# Calculated substitution energy and density of states near the Fermi level for fluorine-doped crystals

Each row is one of 10 fluorine-doped crystals. The columns give substitution energy and density of states near the Fermi level. Every value was calculated with PBE, using Quantum ESPRESSO 7.5.

\begin{tabular}{lrrrr}
\hline
crystal & crystal structure & defect & substitution energy (eV) & DOS within 0.4 eV of the Fermi level (states/eV per atom) \\
\hline
BaGa2H2 & P-3m1 & F-doped, cell of 30 atoms & -3.9 & 0.077 \\
Ba2LaTaCu2O8 & P4/mmm & F-doped, cell of 28 atoms & -0.9 & 0.092 \\
Hf3TiC2N2 & P4mm & F-doped, cell of 32 atoms & -1.0 & 0.259 \\
LiTiO2 & P4/mmm & F-doped, cell of 32 atoms & 0.4 & 0.339 \\
HfTi3CN3 & P4/mmm & F-doped, cell of 32 atoms & -1.6 & 0.374 \\
Ta6CN2 & P-31m & F-doped, cell of 27 atoms & 2.4 & 0.404 \\
ZrTiN2 & R-3m & F-doped, cell of 28 atoms & -0.5 & 0.419 \\
RuWO4 & Cmmm & F-doped, −2\% biaxial strain in the (010) plane, cell of 24 atoms & 0.3 & 0.432 \\
TiO & Pm-3m & F-doped, cell of 24 atoms & 0.1 & 0.592 \\
W2C & P-31m & F-doped, cell of 27 atoms & 3.1 & 0.595 \\
\hline
\end{tabular}

The density of states near the Fermi level and the substitution energy tend to rise together. Crystals with a higher density of states near the Fermi level mostly have a higher substitution energy. The trend fails for F-doped ZrTiN2 and F-doped LiTiO2. By density of states near the Fermi level, F-doped ZrTiN2 is ahead: 0.419 states/eV per atom against 0.339 states/eV per atom. By substitution energy, the result is lower for F-doped ZrTiN2: −0.5 eV against 0.4 eV. The tendency also breaks for F-doped TiO and F-doped Ta6CN2. F-doped TiO leads in density of states near the Fermi level with 0.592 states/eV per atom to 0.404 states/eV per atom. Its substitution energy of 0.1 eV is nonetheless lower than the 2.4 eV found for F-doped Ta6CN2. F-doped TiO and F-doped W2C have nearly the same density of states near the Fermi level: 0.592 states/eV per atom and 0.595 states/eV per atom. Their substitution energies differ clearly: 0.1 eV and 3.1 eV.